# Effective hole mass, effective electron mass and ionisation energy of sheets that contain selenium from calculation

We calculate the effective hole mass, effective electron mass and ionisation energy of 11 sheets that contain selenium with r2SCAN, using GPAW, and collect the results in the table below.

```
crystal,hole mass (mₑ),electron mass (mₑ),ionisation energy (eV)
ZrPt2Se2S4,2.16,0.89,6.20
Zr2PtSe2S4,0.45,0.84,6.38
Mo2TeSe3,0.65,0.56,5.38
Mo2TeSe2S,0.63,0.49,5.42
Hf3TeSeS4,0.26,0.43,6.09
WSe2,0.42,0.32,5.34
Ga8Se5S3,3.02,0.28,6.21
In6Se5S,3.56,0.21,6.25
Pb2SeS,0.17,0.16,4.62
PbSe,0.15,0.14,4.62
BiSbTe2Se,0.53,0.11,5.34
```

In general, a larger effective hole mass goes with a higher ionisation energy in this table. ZrPt2Se2S4 does not fit this tendency: its effective hole mass is larger than that of Zr2PtSe2S4 (2.16 mₑ against 0.45 mₑ), yet its ionisation energy is lower, 6.20 eV against 6.38 eV. BiSbTe2Se likewise departs from the pattern when you set it beside Hf3TeSeS4. Its effective hole mass is larger (0.53 mₑ versus 0.26 mₑ), but its ionisation energy is lower, with 5.34 eV against 6.09 eV. Averaged over the 7 crystals that contain sulfur, the ionisation energy comes to 5.88 eV. The other crystals give a mean of 5.17 eV.